# Density of states near the Fermi level, mean nearest-neighbour distance and density calculated for crystals that contain nitrogen

The table summarizes the density of states near the Fermi level, mean nearest-neighbour distance and density computed for 9 crystals that contain nitrogen, using the r2SCAN method as implemented in GPAW 26.7.0.

| crystal | DOS within 0.2 eV of the Fermi level (states/eV per atom) | mean nearest-neighbour distance (Å) | density (g/cm³) |
|---|---|---|---|
| TiAlCN (R3m) | 0.031 | 2.07 | 4.42 |
| In3AsPN (P3m1) | 0.099 | 2.39 | 5.62 |
| B2PN (P-3m1) | 0.269 | 1.93 | 3.56 |
| AlMoN2 (P-3m1) | 0.277 | 2.06 | 6.81 |
| KWN2F (P4/mmm) | 0.284 | 2.16 | 6.88 |
| Na2BrN (P-6m2) | 0.299 | 2.43 | 2.81 |
| ZrHf3TiN5 (Imm2) | 0.328 | 2.23 | 10.89 |
| ZrMoN2 (P-3m1) | 0.352 | 2.22 | 8.07 |
| HfMoN (I-4m2) | 0.468 | 2.17 | 11.90 |

Crystals with a higher density of states near the Fermi level tend to show a higher density as well. This tendency is not followed by Na2BrN and In3AsPN. Although the density of states near the Fermi level of Na2BrN is higher (0.299 states/eV per atom against 0.099 states/eV per atom), its density of 2.81 g/cm³ is lower than the 5.62 g/cm³ of In3AsPN.